Sheets that contain germanium: band gap and mean nearest-neighbour distance

Below you'll find band gap and mean nearest-neighbour distance for 10 sheets that contain germanium. These are calculated values. I used the unnamed code with r2SCAN.

```
crystal	band gap (eV)	mean nearest-neighbour distance (Å)
MgGeSn4O6	2.9	2.07
MgGe5O6	2.6	2.00
CdGeSn2O4	1.6	2.08
GeS	1.6	2.34
Ge2BrN	1.1	2.15
HfTiSiGeTe8	0.8	2.69
HgGeSe3	0.0	2.64
Ge4TeSe4S3	0.0	2.49
CdGeSe3	0.0	2.63
Ge2TeSe2S	0.0	2.55
```

For CdGeSn2O4 the mean nearest-neighbour distance is 2.08 Å, for MgGeSn4O6 it is 2.07 Å, so nearly the same. The band gap is 1.6 eV for CdGeSn2O4 but 2.9 eV for MgGeSn4O6. If you sort by mean nearest-neighbour distance, the band gap mostly drops as you go. A larger mean nearest-neighbour distance tends to mean a smaller band gap.

The trend breaks for HfTiSiGeTe8 and Ge4TeSe4S3. Their mean nearest-neighbour distances are 2.69 Å and 2.49 Å, their band gaps 0.8 eV and 0.0 eV. So HfTiSiGeTe8 has the larger mean nearest-neighbour distance but a larger band gap. The 3 crystals that contain oxygen have a mean band gap of 2.4 eV. The others average 0.5 eV.